## Crystals of space group Pmmm, calculated volume per atom and Fermi velocity

Calculations with r2SCAN in the unnamed plane-wave code gave the volume per atom and Fermi velocity shown here. The set covers 9 crystals of space group Pmmm.

| crystal | volume per atom (Å³) | mean Fermi velocity (×10⁵ m/s) |
|---|---|---|
| TaCoSi2 | 12.986 | 3.403 |
| CoNiMo2 | 12.774 | 3.571 |
| TiNbCu2 | 14.376 | 3.915 |
| TiTaCu2 | 14.392 | 3.978 |
| HfTiSi2 | 15.867 | 4.879 |
| TiPdSi2 | 14.030 | 4.898 |
| NiCuAgSn | 14.950 | 7.279 |
| RhIrWMo | 14.684 | 7.385 |
| ZnAgPt2 | 15.225 | 8.599 |

Of all entries, HfTiSi2 shows the largest volume per atom, 15.867 Å³. At the other end is CoNiMo2, with 12.774 Å³. A higher Fermi velocity usually goes with a larger volume per atom in this table. RhIrWMo goes against this. Its Fermi velocity is higher than that of HfTiSi2 (7.385 ×10⁵ m/s against 4.879 ×10⁵ m/s). Yet its volume per atom is smaller (14.684 Å³ against 15.867 Å³). One more exception concerns TiPdSi2 and TiTaCu2. The Fermi velocity is 4.898 ×10⁵ m/s for TiPdSi2 and 3.978 ×10⁵ m/s for TiTaCu2, so it is higher for TiPdSi2. The volume per atom is 14.030 Å³ for TiPdSi2 and 14.392 Å³ for TiTaCu2. So TiPdSi2 has the smaller volume per atom here as well.